Density, density of states near the Fermi level, volume per atom and formation energy calculated for crystals that contain germanium

The table below gives the density, density of states near the Fermi level, volume per atom and formation energy for 8 crystals that contain germanium. All values were obtained from rev-vdW-DF2 calculations carried out in VASP.

```
crystal,structure,density (g/cm³),DOS within 0.2 eV of the Fermi level (states/eV per atom),volume per atom (Å³),formation energy (eV/atom)
Ga2Ge2S5,P-3m1,4.25,0.098,19.321,-0.51
Ti2Ge2Te5,P-3m1,6.27,0.734,25.871,-0.35
SiGe2C3,P3m1,4.71,0.198,12.309,0.82
Si4Ge2PbC3,Imm2,5.11,0.183,16.286,0.26
MgTiGe2Te5,P3m1,5.72,0.411,27.593,-0.37
MnGa2GeTe5,P3m1,6.31,0.477,26.481,-0.14
ZnGeSe,P3m1,5.99,0.336,20.035,-0.08
Ga2GeS4,R-3m,4.21,0.145,19.193,-0.56
```

The highest density of states near the Fermi level in the table belongs to Ti2Ge2Te5 (0.734 states/eV per atom) and the lowest density of states near the Fermi level to Ga2Ge2S5 (0.098 states/eV per atom). In general, the density of states near the Fermi level increases with the density, so that a higher density mostly goes along with a higher density of states near the Fermi level. Comparing Ga2Ge2S5 and Ga2GeS4 shows a deviation from this behaviour, since Ga2Ge2S5 combines a higher density (4.25 g/cm³ against 4.21 g/cm³) with a density of states near the Fermi level that is lower (0.098 states/eV per atom against 0.145 states/eV per atom). Ti2Ge2Te5 and MnGa2GeTe5 have nearly the same density (6.27 g/cm³ and 6.31 g/cm³) but clearly different values of the density of states near the Fermi level (0.734 states/eV per atom and 0.477 states/eV per atom). The mean density of states near the Fermi level is 0.541 states/eV per atom among the 3 crystals that contain tellurium and 0.192 states/eV per atom among the remaining ones.